Each row is one of 10 crystals that contain selenium, and the columns give the effective hole mass and lattice thermal conductivity at 300 K. The numbers are calculated, using r2SCAN as implemented in the unnamed code.

```
crystal      structure  hole mass (mₑ)  lattice thermal conductivity at 300 K (W/(m K))
Zn2CdSe3          P3m1            0.37                                              5.8
ZnCd5Te4Se2       P3m1            0.28                                              3.8
MgZn5Se6          Pmm2            0.32                                             12.8
BeCd2Se3          P3m1            0.36                                              2.0
Mg3Zn3Se2S4       P3m1            0.47                                             11.7
CdAg2SiSe4       I-42m            0.75                                              0.5
Zn5HgSe2S4        P3m1            0.47                                              2.9
BaSe3             Cmcm            0.42                                              0.7
MgCd5Te4Se2       P3m1            0.32                                              3.9
Zn6SeS5           P3m1            0.46                                             18.6
```

Sorting by lattice thermal conductivity at 300 K tells you little about the effective hole mass. The two don't follow each other in any obvious way in this set. The effective hole mass spans from 0.28 mₑ for ZnCd5Te4Se2 up to 0.75 mₑ for CdAg2SiSe4.